The following table covers 9 crystals of space group C2/m. The mean nearest-neighbour distance, density and formation energy given there were calculated in UPET 0.3.1 with PET-OMat-S.

| crystal | mean nearest-neighbour distance (Å) | density (g/cm³) | formation energy (eV/atom) |
|---|---|---|---|
| GeSn | 2.77 | 6.657 | 0.135 |
| GaIn5Sb6 | 2.98 | 6.733 | 0.048 |
| Ni4ReMo | 2.54 | 11.762 | −0.065 |
| VW2Si6 | 2.59 | 8.065 | −0.368 |
| CoNiSi4 | 2.31 | 4.917 | −0.430 |
| Nb3CN2 | 2.20 | 7.836 | −0.829 |
| Zr2PtSnS8 | 2.48 | 4.500 | −0.917 |
| Hf2SiN3 | 2.06 | 11.159 | −1.048 |
| Y2ScAl2N5 | 2.10 | 4.765 | −1.427 |

At 0.135 eV/atom, the formation energy of GeSn is the highest in the table. That of Y2ScAl2N5, at −1.427 eV/atom, is the lowest. Crystals with a larger mean nearest-neighbour distance tend, on the whole, to have a higher formation energy as well. This does not hold for GaIn5Sb6 and GeSn. The mean nearest-neighbour distance of GaIn5Sb6 is larger, at 2.98 Å against 2.77 Å, but its formation energy is lower, at 0.048 eV/atom against 0.135 eV/atom. Of the crystals in the table, 3 contain nitrogen. Their mean formation energy is −1.101 eV/atom, while that of the others is −0.266 eV/atom.